**Summary of volume per atom, formation energy and density for crystals that contain rhenium**

Below are the volume per atom, formation energy and density of 18 crystals that contain rhenium, as calculated using PBEsol in GPAW. Whether each of these crystals can actually be prepared is not shown by such calculations, and some of them are purely hypothetical.

```
crystal	volume per atom (Å³)	formation energy (eV/atom)	density (g/cm³)
YRe2GeC (Cmcm)	15.78	-0.3082	11.5
ZrHfRe4 (P6_3mc)	16.96	-0.3615	16.6
ReW3O12 (I4mm)	13.66	-2.0623	7.1
ReSnTe2S2 (Imm2)	27.07	-0.2613	6.4
SrCaScReO6 (R-3m)	12.46	-2.7069	6.1
Re7W (Pmmm)	14.76	0.1008	20.9
AlRe2 (I4/mmm)	14.12	-0.2387	15.7
Mn2ReSnC (P4/mmm)	12.41	0.0758	11.4
LaRe2SiC (Cmcm)	16.13	-0.4213	11.4
Ru2ReSi (Heusler)	13.53	0.1304	12.8
ReWO6 (P4/mmm)	13.42	-1.9447	7.2
Re3WB8 (Imm2)	9.09	-0.4380	12.6
Ba2NaReO6 (Fm-3m)	14.13	-2.3660	6.8
Zr2NbV2Re (C2/m)	17.12	-0.1740	9.1
TaRe2WP4 (Amm2)	14.33	-0.4689	12.5
GaCo2Re (Heusler)	12.34	0.0788	12.6
Ca2ScReO6 (Fm-3m)	12.26	-2.6545	5.5
Re3MoO12 (P4/mmm)	13.21	-1.7853	6.7
```

There is a general tendency for the density to be higher where the formation energy is higher. Zr2NbV2Re and Re3WB8 are an exception: the formation energy of Zr2NbV2Re is higher (-0.1740 eV/atom against -0.4380 eV/atom), but its density of 9.1 g/cm³ is lower than that of Re3WB8 (12.6 g/cm³). Averaged over the 6 crystals that contain oxygen, the formation energy is -2.2533 eV/atom. For the others the mean is -0.1905 eV/atom. Of the crystals listed, Ru2ReSi has the highest formation energy (0.1304 eV/atom) and SrCaScReO6 the lowest (-2.7069 eV/atom).